Table of maximum gap near the Fermi level and substitution energy for arsenic-doped crystals

Quantum ESPRESSO calculations at the PBEsol level provide the maximum gap near the Fermi level and substitution energy listed here for 6 arsenic-doped crystals.

| crystal | crystal structure | defect | max. gap near the Fermi level (eV) | substitution energy (eV) |
|---|---|---|---|---|
| Si4Ge | R-3m | As-doped, cell of 30 atoms | 0.35 | 0.465 |
| SiGe | Imm2 | As-doped, +1.2% biaxial strain in the (110) plane, cell of 32 atoms | 0.29 | 0.579 |
| Cd2SeS | Cm | As-doped, cell of 24 atoms | 0.39 | 2.168 |
| In2PO5 | P-1 | As-doped, cell of 32 atoms | 0.90 | 6.228 |
| C | P6_3/mmc | As-doped, cell of 48 atoms | 2.60 | 9.475 |
| Al2O3 | R-3c | As-doped, cell of 40 atoms | 2.35 | 11.616 |

Crystals with a larger maximum gap near the Fermi level mostly have a higher substitution energy as well. Compared with As-doped SiGe, As-doped Si4Ge has the larger maximum gap near the Fermi level (0.35 eV against 0.29 eV), yet its substitution energy, at 0.465 eV against 0.579 eV, is lower. Substitution energy ranges from 0.465 eV for As-doped Si4Ge to 11.616 eV for As-doped Al2O3. Here the defects carry no charge, and atoms are exchanged with the pure elements in computing their energies.